Below we give the minimum direct gap and effective electron mass for 7 crystals of space group R-3m, as calculated with optB88-vdW in SIESTA. We relax all crystal structures with PBEsol before these calculations. The mean atomic mass column reflects the composition only and is not a result of the calculations.

```json
[
  {"crystal": "AlIn4N5", "minimum direct gap (eV)": 0.7, "electron mass (mₑ)": 0.1, "mean atomic mass (u)": 55.63},
  {"crystal": "Y4AlN5", "minimum direct gap (eV)": 1.0, "electron mass (mₑ)": 0.2, "mean atomic mass (u)": 45.26},
  {"crystal": "Mg5Hg2O7", "minimum direct gap (eV)": 1.3, "electron mass (mₑ)": 0.3, "mean atomic mass (u)": 45.34},
  {"crystal": "Sc6InN7", "minimum direct gap (eV)": 1.2, "electron mass (mₑ)": 0.3, "mean atomic mass (u)": 34.47},
  {"crystal": "AlGa4N5", "minimum direct gap (eV)": 1.4, "electron mass (mₑ)": 0.3, "mean atomic mass (u)": 37.59},
  {"crystal": "Mg5Zn2O7", "minimum direct gap (eV)": 3.4, "electron mass (mₑ)": 0.3, "mean atomic mass (u)": 26.02},
  {"crystal": "Mg5Cd2O7", "minimum direct gap (eV)": 2.3, "electron mass (mₑ)": 0.3, "mean atomic mass (u)": 32.74}
]
```

A higher mean atomic mass mostly goes with a smaller minimum direct gap in this set. One exception is Mg5Hg2O7: its mean atomic mass is higher than that of Y4AlN5 (45.34 u against 45.26 u), yet its minimum direct gap is larger (1.3 eV against 1.0 eV). Mg5Zn2O7 has the largest minimum direct gap in the table (3.4 eV), and AlIn4N5 has the smallest minimum direct gap (0.7 eV). The 3 crystals that contain oxygen have a mean minimum direct gap of 2.3 eV, and the remaining ones a mean minimum direct gap of 1.1 eV. Along the series Mg5Zn2O7 3.4 eV, Mg5Cd2O7 2.3 eV, Mg5Hg2O7 1.3 eV, only one element changes, moving down a group, and the minimum direct gap falls at each step.